# Calculated surface energy, band gap and electron affinity of films that contain sulfur

This table contains 15 films that contain sulfur and their surface energy, band gap and electron affinity, each calculated with PBEsol in VASP 6.6.1.

```
crystal	crystal structure	film	surface energy (J/m²)	band gap (eV)	electron affinity (eV)
ZrSO(001)	P2_13	8.5 Å	1.496	1.98	2.90
AlGaS3(001)	C2/m	13.5 Å	0.696	1.26	5.24
MgZnS2(11-20)	R3m	5.8 Å	0.586	2.79	3.27
NaBiS2(11-20)	R-3m	16.1 Å	0.525	1.47	3.34
Mg3Se2S(010)	Cmc2_1	3.6 Å	0.418	3.24	2.99
GaCuS2(11-20)	P3m1	5.6 Å	0.368	0.88	4.44
SnS(110)	Pnma	7.5 Å	0.361	1.03	4.14
CuAgS(100)	Cmcm	3.9 Å	0.343	2.36	3.04
Pb4Se3S(110)	P4/mmm	9.1 Å	0.297	0.65	3.75
HgS(110)	zinc blende	6.3 Å	0.274	0.85	4.67
Pb4SeS3(11-20)	R-3m	4.2 Å	0.264	1.68	3.15
RbKS3(100)	Cmc2_1	7.4 Å	0.262	1.66	2.90
Na4SeS(101)	P4/mmm	11.5 Å	0.255	2.20	1.82
GaInTeS(100)	Pmn2_1	8.2 Å	0.225	0.47	4.94
Hg4TeSeS2(010)	Cm	10.8 Å	0.164	0.44	4.82
```

- At 3.24 eV, the band gap of Mg3Se2S(010) is the largest in the set. That of Hg4TeSeS2(010), 0.44 eV, is the smallest.
- The band gap is mostly smaller where the electron affinity is larger, though not in every case.
- The tendency does not hold for MgZnS2(11-20) and RbKS3(100). The electron affinity of MgZnS2(11-20) is larger, 3.27 eV against 2.90 eV, but its band gap, 2.79 eV, is larger than that of RbKS3(100), 1.66 eV.
- The tendency also fails for AlGaS3(001) relative to Pb4Se3S(110). With a larger electron affinity of 5.24 eV compared with 3.75 eV, AlGaS3(001) nevertheless shows a larger band gap, 1.26 eV against 0.65 eV.
- The 3 crystals that contain gallium have a mean band gap of 0.87 eV, the others one of 1.70 eV.